The table lists the defect formation energy and gap between filled and empty levels of 6 point defects in crystals that contain oxygen, calculated with PBE in GPAW.

```
crystal,crystal structure,defect,defect formation energy (eV),gap between filled and empty levels (eV)
LaYO3,P3m1,"Y-on-La antisite, cell of 30 atoms",-0.40,3.99
AlCuO2,P6_3/mmc,"Al-on-Cu antisite, cell of 32 atoms",-0.39,0.00
GeSnO4,Cmmm,"H interstitial, cell of 25 atoms",0.60,0.00
Si3GeO8,Cmmm,"Ge-on-Si antisite (site 2 of 2), cell of 24 atoms",3.03,3.32
ZrO2,I4_1/amd,"Zr vacancy, cell of 29 atoms",6.88,0.48
Si2GeO6,C2,"Ge vacancy, cell of 35 atoms",12.22,0.33
```

Within this set, the defect formation energy and the gap between filled and empty levels vary largely independently of each other. Defect energies are given for neutral defects, with atoms exchanged with the pure elements.